Substitution energy and maximum gap near the Fermi level in point defects in crystals that contain selenium, computed values

The table lists substitution energy and maximum gap near the Fermi level for 16 point defects in crystals that contain selenium, all calculated at the PBEsol level with VASP.

```
crystal     crystal structure                             defect  substitution energy (eV)  max. gap near the Fermi level (eV)
Ga2BiSe4               P4/nnc         Al-doped, cell of 28 atoms                     -0.67                                1.85
Zn4SeS3                   R3m         Cu-doped, cell of 32 atoms                      1.64                                1.55
Zn5SeS4                    Cm         Au-doped, cell of 30 atoms                      2.61                                1.49
Pt3Se5S                     –  Sb-doped, sheet, cell of 36 atoms                      1.09                                1.09
GaSe                        –  Pb-doped, sheet, cell of 36 atoms                      1.58                                1.05
SnSeO4                   Pnma         Fe-doped, cell of 24 atoms                      1.82                                1.04
K3SbSe4                   R3c          P-doped, cell of 32 atoms                      2.42                                0.87
In2CdSe4                P-42m          S-doped, cell of 28 atoms                     -0.08                                0.87
Mg2Hg2SeS3               Fmm2         Br-doped, cell of 32 atoms                      0.30                                0.87
Ag3AsSe4                I-42m         Cd-doped, cell of 32 atoms                     -0.78                                0.72
ZrSe2                       –  Hf-doped, sheet, cell of 36 atoms                      0.11                                0.70
VCu3Se4                 P-43m         Cl-doped, cell of 32 atoms                      0.58                                0.60
Pb6Te5Se                P-3m1         Bi-doped, cell of 36 atoms                      0.87                                0.40
Cd5TeSe4                 Imm2         Ag-doped, cell of 30 atoms                      1.60                                0.36
Cd2SeS                   P3m1         Al-doped, cell of 36 atoms                     -0.02                                0.35
NaCuSe                 P4/nmm         Pb-doped, cell of 24 atoms                      1.74                                0.31
```

Within this set, the maximum gap near the Fermi level cannot be read off from the substitution energy. The substitution energy hardly separates Pb-doped GaSe (1.58 eV) from Ag-doped Cd5TeSe4 (1.60 eV), yet the maximum gap near the Fermi level does: 1.05 eV against 0.36 eV.